**Computed formation energy, density and mean nearest-neighbour distance for a set of crystals that contain indium**

For each of the 10 crystals that contain indium below, the formation energy, density and mean nearest-neighbour distance were calculated with PBE, using CP2K.

| crystal | structure | formation energy (eV/atom) | density (g/cm³) | mean nearest-neighbour distance (Å) |
|---|---|---|---|---|
| Ga2InN3 | P3m1 | −0.23 | 6.146 | 2.000 |
| InHgO | Cmme | −0.12 | 7.625 | 2.278 |
| YSc2InN4 | P4/mmm | −1.24 | 5.643 | 2.341 |
| In5AsP3N | Cm | −0.11 | 5.057 | 2.447 |
| Ga3In2As4P | R3m | −0.30 | 4.969 | 2.503 |
| GaIn2AsP2 | Imm2 | −0.30 | 4.693 | 2.523 |
| In2Ni3Pd | I4mm | −0.09 | 8.922 | 2.575 |
| AlGa2InSe6 | R3 | −0.51 | 5.393 | 2.580 |
| Al2InBi2As | Cm | −0.06 | 5.736 | 2.638 |
| In4As3P | R3m | −0.24 | 5.100 | 2.649 |

No clear trend links the density to the mean nearest-neighbour distance among these crystals. In2Ni3Pd and AlGa2InSe6 are well matched in mean nearest-neighbour distance (2.575 Å, 2.580 Å) yet far apart in density (8.922 g/cm³, 5.393 g/cm³). In4As3P has the largest mean nearest-neighbour distance in the table, at 2.649 Å, while Ga2InN3 has the smallest, at 2.000 Å. Whether each of these crystals can actually be made is not settled by such calculations. Some are known only on paper.